## Computed Debye temperature, shear modulus and mean nearest-neighbour distance of crystals of space group Pm

This table collects calculated values of Debye temperature, shear modulus and mean nearest-neighbour distance for 18 crystals of space group Pm. The calculations used PET-OMAD-S as implemented in UPET 0.3.1.

```
crystal        elastic Debye temperature (K)  shear modulus (GPa)  mean nearest-neighbour distance (Å)
Cd3Pt3Sn2                              164.9                21.68                                2.714
Ba4ICl7                                179.3                11.89                                3.116
Mg3CdHgSe4S                            191.3                13.28                                2.549
Al2Ga3In5Sb10                          215.7                22.83                                2.706
PdPtGe                                 218.8                35.39                                2.503
AlIn7Sb3As2P3                          234.5                24.26                                2.562
Cu4BiSb3S8                             268.1                26.82                                2.325
Al2In2SbAsP2                           288.0                28.72                                2.477
Si3Ge3Sn2                              300.8                31.75                                2.447
ZrTiPd2Si4                             329.2                37.20                                2.452
Al2In3AsPN3                            333.8                34.66                                2.125
Al5InAs3P3                             376.7                35.85                                2.409
AlGaAsP                                380.2                39.84                                2.382
Al4AsP3                                433.2                34.95                                2.337
Sc3Ga3In2N8                            435.7                50.91                                2.010
Si2Ge3SnN8                             570.9                75.74                                1.801
Si7C                                   621.5                59.27                                2.132
Al3InN4                                666.4                93.22                                1.916
```

Of all crystals in the table, Ba4ICl7 has the largest mean nearest-neighbour distance, at 3.116 Å. The smallest mean nearest-neighbour distance belongs to Si2Ge3SnN8, at 1.801 Å. Crystals with a larger mean nearest-neighbour distance tend to have a lower Debye temperature. Compare ZrTiPd2Si4 with Cu4BiSb3S8. The mean nearest-neighbour distance is 2.452 Å for ZrTiPd2Si4 and 2.325 Å for Cu4BiSb3S8. The Debye temperature, however, is 329.2 K for ZrTiPd2Si4 and 268.1 K for Cu4BiSb3S8, so it is higher for ZrTiPd2Si4. Al2In3AsPN3 and Si7C match closely in mean nearest-neighbour distance, at 2.125 Å and 2.132 Å respectively. Their Debye temperatures, 333.8 K and 621.5 K, do not.

These calculations say nothing about whether every crystal listed can be made. A few exist only on paper.